We report the density of states near the Fermi level, density and volume per atom of 13 crystals that contain niobium. The values were obtained from PBEsol calculations in VASP 6.6.1. Unlike the other columns, the mean atomic mass was not calculated but taken from the formula.

```
crystal,structure,DOS within 0.2 eV of the Fermi level (states/eV per atom),density (g/cm³),volume per atom (Å³),mean atomic mass (u)
HfNbSiGe,Pmm2,0.5,9.2,16.733,93.03
Ta3Nb3Ge2,R32,1.2,12.0,16.695,120.85
NbMo3,P2_1/m,0.8,9.8,16.177,95.19
BaNb2PbO6,Fm-3m,0.3,7.8,13.329,62.63
Na2NbCuO4,P-6m2,0.2,4.2,13.230,33.30
TiNbPb2O6,Amm2,0.3,8.5,12.723,65.12
NbVSiN,R3m,0.9,6.2,12.354,46.48
TaNbCN,P-6m2,0.5,11.4,10.967,74.97
HfNbO4,R-3m,1.0,9.0,10.333,55.90
HfNb2VN4,P2/m,0.5,9.5,10.264,58.91
TaNbCrN3,Imm2,0.6,10.3,9.915,61.31
NbCrMo2N4,P-6m2,0.5,8.5,9.541,49.10
NbV4N5,R-3m,0.8,6.9,8.878,36.67
```

The highest density in the table belongs to Ta3Nb3Ge2, at 12.0 g/cm³, and the lowest density to Na2NbCuO4, at 4.2 g/cm³. The density mostly increases with the mean atomic mass, so a higher mean atomic mass usually means a higher density. A departure from this pattern appears for HfNbSiGe and TaNbCrN3. The mean atomic mass is higher for HfNbSiGe (93.03 u) than for TaNbCrN3 (61.31 u), yet the density is lower for HfNbSiGe (9.2 g/cm³) than for TaNbCrN3 (10.3 g/cm³). The comparison of HfNbSiGe and TaNbCrN3 shows that atomic mass alone does not set the density. HfNbSiGe has the heavier atoms but also the larger volume per atom, at 16.733 Å³ against 9.915 Å³. Since density is mean atomic mass over volume per atom, the difference in volume decides the outcome. Not all crystals considered here are necessarily possible to make. Some exist only on paper, and calculations of this kind do not decide the question.